# Results for crystals that contain tellurium, minimum direct gaps

For 7 crystals that contain tellurium, minimum direct gaps were computed with B3LYP, using PySCF, and are collected below. No relaxation was part of these runs. The structures had already been relaxed with rev-vdW-DF2. For reference, the mean atomic mass is read off the formula rather than calculated.

```json
[
  {"crystal": "PbTe", "structure": "rock salt", "mean atomic mass (u)": 167.4, "minimum direct gap (eV)": 1.77},
  {"crystal": "WTe2", "structure": "P6_3/mmc", "mean atomic mass (u)": 146.3, "minimum direct gap (eV)": 1.97},
  {"crystal": "SnPbTeSe", "structure": "Pmn2_1", "mean atomic mass (u)": 133.1, "minimum direct gap (eV)": 1.56},
  {"crystal": "MoTe2", "structure": "P6_3/mmc", "mean atomic mass (u)": 117.0, "minimum direct gap (eV)": 1.91},
  {"crystal": "MoTeSe", "structure": "P-6m2", "mean atomic mass (u)": 100.8, "minimum direct gap (eV)": 1.35},
  {"crystal": "Ge3SnTeSe3", "structure": "Pm", "mean atomic mass (u)": 87.6, "minimum direct gap (eV)": 1.32},
  {"crystal": "Ge4Te2SeS", "structure": "Pm", "mean atomic mass (u)": 82.1, "minimum direct gap (eV)": 1.47}
]
```

Of all entries, WTe2 comes out with the largest minimum direct gap (1.97 eV) and Ge3SnTeSe3 with the smallest minimum direct gap (1.32 eV). Sorting by mean atomic mass roughly sorts by minimum direct gap as well, with a higher mean atomic mass usually meaning a larger minimum direct gap. Compared with WTe2, PbTe has a higher mean atomic mass, 167.4 u against 146.3 u, and nevertheless a smaller minimum direct gap, 1.77 eV against 1.97 eV. Those that contain selenium, 4 in number, average a minimum direct gap of 1.43 eV. For the other crystals the mean is 1.88 eV.

Caveat: calculations of this kind say nothing about whether each of these crystals can be made. Some exist only on paper.